### Calculated formation energy, density, band gap and mean nearest-neighbour distance of crystals that contain magnesium

The table lists the formation energy, density, band gap and mean nearest-neighbour distance of 10 crystals that contain magnesium, calculated with revPBE+D3(BJ) in CP2K 2026.2.

```json
[
  {"crystal": "MgF2", "structure": "Pa-3", "formation energy (eV/atom)": -3.391, "density (g/cm³)": 3.2, "band gap (eV)": 6.78, "mean nearest-neighbour distance (Å)": 2.055},
  {"crystal": "MgF2", "structure": "fluorite", "formation energy (eV/atom)": -3.322, "density (g/cm³)": 3.3, "band gap (eV)": 6.32, "mean nearest-neighbour distance (Å)": 2.171},
  {"crystal": "Mg5Cd2O7", "structure": "I4/mmm", "formation energy (eV/atom)": -2.092, "density (g/cm³)": 5.0, "band gap (eV)": 1.30, "mean nearest-neighbour distance (Å)": 2.117},
  {"crystal": "Mg2GeSnO6", "structure": "R3", "formation energy (eV/atom)": -2.001, "density (g/cm³)": 5.2, "band gap (eV)": 3.01, "mean nearest-neighbour distance (Å)": 1.969},
  {"crystal": "Mg2As2O7", "structure": "C2/m", "formation energy (eV/atom)": -1.602, "density (g/cm³)": 3.8, "band gap (eV)": 3.06, "mean nearest-neighbour distance (Å)": 1.777},
  {"crystal": "MgCdS2", "structure": "P4/mmm", "formation energy (eV/atom)": -1.185, "density (g/cm³)": 4.5, "band gap (eV)": 0.31, "mean nearest-neighbour distance (Å)": 2.648},
  {"crystal": "MgSnS2", "structure": "P4/mmm", "formation energy (eV/atom)": -1.033, "density (g/cm³)": 4.1, "band gap (eV)": 0.00, "mean nearest-neighbour distance (Å)": 2.746},
  {"crystal": "MgPbS2", "structure": "P4/mmm", "formation energy (eV/atom)": -1.017, "density (g/cm³)": 5.5, "band gap (eV)": 0.00, "mean nearest-neighbour distance (Å)": 2.805},
  {"crystal": "MgHgS2", "structure": "P4/mmm", "formation energy (eV/atom)": -0.889, "density (g/cm³)": 6.3, "band gap (eV)": 0.00, "mean nearest-neighbour distance (Å)": 2.671},
  {"crystal": "MgGeAs2", "structure": "I-42d", "formation energy (eV/atom)": -0.179, "density (g/cm³)": 4.2, "band gap (eV)": 0.82, "mean nearest-neighbour distance (Å)": 2.469}
]
```

The mean nearest-neighbour distance and the band gap largely run in opposite directions: the larger the band gap, the smaller the mean nearest-neighbour distance in most cases. One deviation is found for MgF2 (Pa-3) and Mg2As2O7. The band gap is 6.78 eV for MgF2 (Pa-3) and 3.06 eV for Mg2As2O7, while the mean nearest-neighbour distance is 2.055 Å and 1.777 Å, so the mean nearest-neighbour distance of MgF2 (Pa-3) is larger despite its larger band gap. When the table is divided into the 4 crystals that contain sulfur and the rest, mean values of the band gap of 0.08 eV and 3.55 eV are found.